## Table of mean nearest-neighbour distance and surface energy for films with (001) faces

Below are the mean nearest-neighbour distance and surface energy of 10 films with (001) faces. They were calculated, not measured. The method was MACE-MPA-0, and the program was MACE.

```
crystal       crystal structure    film  mean nearest-neighbour distance (Å)  surface energy (J/m²)
HfPtSi(001)                Pnma  18.7 Å                               2.5574                   2.09
Mg2ZnO3(001)               Immm   9.1 Å                               2.0521                   1.91
SiGeN2O(001)               P2_1  19.3 Å                               1.7075                   1.41
HfGe2(001)                 Cmcm   3.8 Å                               2.6667                   1.18
LuN(001)              rock salt  11.7 Å                               2.3071                   1.13
NaTaO3(001)                Pnma   8.2 Å                               2.0146                   1.09
RhGe(001)                 P2_13   4.9 Å                               2.5168                   1.04
Al(001)                     fcc   6.0 Å                               2.8558                   0.97
AuO(001)                   C2/c   5.1 Å                               1.9659                   0.80
CdO(001)              rock salt   4.7 Å                               2.3859                   0.54
```

The largest mean nearest-neighbour distance in the table belongs to Al(001), with 2.8558 Å. The smallest belongs to SiGeN2O(001), with 1.7075 Å. A crystal's mean nearest-neighbour distance gives no clear hint of its surface energy in this set. HfPtSi(001) and RhGe(001) have nearly the same mean nearest-neighbour distance, 2.5574 Å and 2.5168 Å. Their surface energies differ clearly, 2.09 J/m² against 1.04 J/m².